Notes on films with (10-10) faces that contain nitrogen: density of states near the Fermi level, work function and surface energy

Here are 17 films with (10-10) faces that contain nitrogen. For each one we give the density of states near the Fermi level, work function and surface energy, calculated with PBEsol in Quantum ESPRESSO 7.5.

| crystal | crystal structure | film | DOS within 0.2 eV of the Fermi level (states/eV per atom) | work function (eV) | surface energy (J/m²) |
|---|---|---|---|---|---|
| Ti4Al2CN(10-10) | P-3m1 | 10.4 Å | 0.71 | 3.81 | 2.831 |
| Nb2N(10-10) | P-31m | 9.1 Å | 0.71 | 3.85 | 3.003 |
| Ta2N(10-10) | P-31m | 9.1 Å | 0.68 | 4.07 | 3.187 |
| Ti2CN(10-10) | R-3m | 5.2 Å | 0.64 | 3.99 | 3.897 |
| Zr2CN(10-10) | R-3m | 5.6 Å | 0.60 | 3.77 | 3.438 |
| Ti2NCl(10-10) | P-3m1 | 7.9 Å | 0.58 | 4.64 | 0.900 |
| TiMoN2(10-10) | P-3m1 | 7.4 Å | 0.56 | 4.32 | 2.311 |
| ZrV2N3(10-10) | P-3m1 | 7.8 Å | 0.56 | 4.39 | 2.157 |
| TiNbN2(10-10) | P-3m1 | 10.1 Å | 0.54 | 4.08 | 2.034 |
| TiWN2(10-10) | P-3m1 | 4.9 Å | 0.51 | 4.33 | 2.234 |
| HfTi2N3(10-10) | P-3m1 | 7.9 Å | 0.50 | 4.10 | 2.920 |
| MoN(10-10) | P6_3/mmc | 4.9 Å | 0.50 | 4.57 | 2.203 |
| Hf2TiN3(10-10) | P-3m1 | 5.4 Å | 0.43 | 4.00 | 2.932 |
| ZrHfN2(10-10) | R-3m | 4.6 Å | 0.41 | 3.88 | 2.854 |
| HfN(10-10) | NiAs type | 10.8 Å | 0.38 | 3.87 | 2.421 |
| V2N3(10-10) | P-3m1 | 4.8 Å | 0.37 | 3.90 | 2.281 |
| Zr2HfCN2(10-10) | P-3m1 | 11.2 Å | 0.33 | 3.59 | 2.959 |

Of all crystals here, Ti2CN(10-10) has the highest surface energy: 3.897 J/m². Ti2NCl(10-10) has the lowest surface energy: 0.900 J/m². In most cases a larger work function goes with a lower surface energy. Take Ta2N(10-10) and Ti4Al2CN(10-10). The work function of Ta2N(10-10) is larger, 4.07 eV against 3.81 eV. But its surface energy is higher, 3.187 J/m² against 2.831 J/m². The mean surface energy is 3.281 J/m² for the 4 crystals that contain carbon. It is 2.418 J/m² for all the others.